## Lattice parameter a and formation energy of crystals of space group R3 that contain oxygen

The table below gives the calculated lattice parameter a and formation energy of 11 crystals of space group R3 that contain oxygen, obtained with SevenNet-l3i5 in SevenNet 0.13.0. The mean atomic mass column is derived from the formula and is not a result of the runs.

```
crystal      a (Å)  formation energy (eV/atom)  mean atomic mass (u)
ZnCuSn2O6     5.37                      -1.282                  46.2
NaLi3Nb4O12   5.32                      -2.452                  30.4
Sc4Al3GaO12   5.13                      -3.049                  26.1
ZnCuSi2O6     4.78                      -1.905                  28.1
AlBiO3        5.56                      -1.919                  56.8
TiAl3O6       4.92                      -2.913                  22.5
LuGa3O6       5.21                      -2.251                  48.0
Li2Nb2Se3O3   5.85                      -1.462                  48.5
ZnCuGe2O6     5.03                      -1.327                  37.0
GeSb2O6       5.44                      -1.202                  45.8
HfZn2SnO6     5.34                      -2.081                  52.4
```

Li2Nb2Se3O3 has the largest lattice parameter a in the table (5.85 Å), and ZnCuSi2O6 the smallest lattice parameter a (4.78 Å). On the whole, the mean atomic mass is higher where the lattice parameter a is larger. Compare GeSb2O6 and LuGa3O6: 5.44 Å against 5.21 Å for the lattice parameter a, but 45.8 u against 48.0 u for the mean atomic mass, so the mean atomic mass of GeSb2O6 is lower despite its larger lattice parameter a.